Net spin moments per atom for a set of crystals that contain tellurium

Calculations with r2SCAN, performed in VASP, provide the net spin moments per atom of the 16 crystals that contain tellurium gathered in the following table. Before these calculations, the crystal structures had been relaxed with PBE. The mean atomic mass is not a result of the calculations but follows directly from the chemical formula.

```
crystal       structure  mean atomic mass (u)  net moment per atom (μB)
Mn2FeTe3            R32                    91                      1.84
MnCoTe2           P-3m1                    92                      1.50
MnHgTe2           P-4m2                   128                      1.25
Rb2MnTe2           Ibam                    96                      1.00
Li2Fe3TeO8       P6_3mc                    31                      1.00
TiTe        zinc blende                    88                      1.00
V2Te3               R-3                    97                      0.82
CrAgTe2             R3m                   104                      0.75
Cs2MnSnTe4         Fddd                   119                      0.62
LaCoTeO2           Pmm2                    71                      0.56
NaCrTeS4           P2/m                    47                      0.43
CoCu2SiTe4        I-42m                    91                      0.36
Co3Te4            Fd-3m                    98                      0.15
Mn2CdTe3          P-6m2                   101                      0.00
Mn4TeSe3           Pmm2                    73                      0.00
NaMn2InTe4        I-42m                    95                      0.00
```

The crystals Rb2MnTe2 and NaMn2InTe4 have nearly the same mean atomic mass, 96 u and 95 u, yet their net spin moments per atom differ clearly, at 1.00 μB and 0.00 μB. The net spin moment per atom does not follow the mean atomic mass in any recognizable way across these crystals.